**Table of effective hole mass and minimum direct gap for crystals of space group P3m1**

None of the numbers below were measured. The effective hole mass and minimum direct gap of these 8 crystals of space group P3m1 were calculated with HSE06 in the unnamed plane-wave code. Before these calculations, the structures had been relaxed with r2SCAN.

```
crystal     hole mass (mₑ)  minimum direct gap (eV)
CaTiN2                0.66                    3.204
GaAgO2                2.38                    2.799
TiZnN2                0.41                    2.489
B3SbAsP               0.24                    2.205
GaB2P3                0.28                    2.065
TiCdN2                0.41                    1.689
Al6SbAs3P2            0.29                    1.206
AlGa2InSb4            0.12                    0.590
```

There is a clear tendency here for a larger minimum direct gap to come with a larger effective hole mass. B3SbAsP and TiCdN2 go against this trend. B3SbAsP has the larger minimum direct gap (2.205 eV against 1.689 eV), yet its effective hole mass is smaller, at 0.24 mₑ against 0.41 mₑ. No crystal in the table exceeds the effective hole mass of GaAgO2, at 2.38 mₑ, and none falls below that of AlGa2InSb4, at 0.12 mₑ.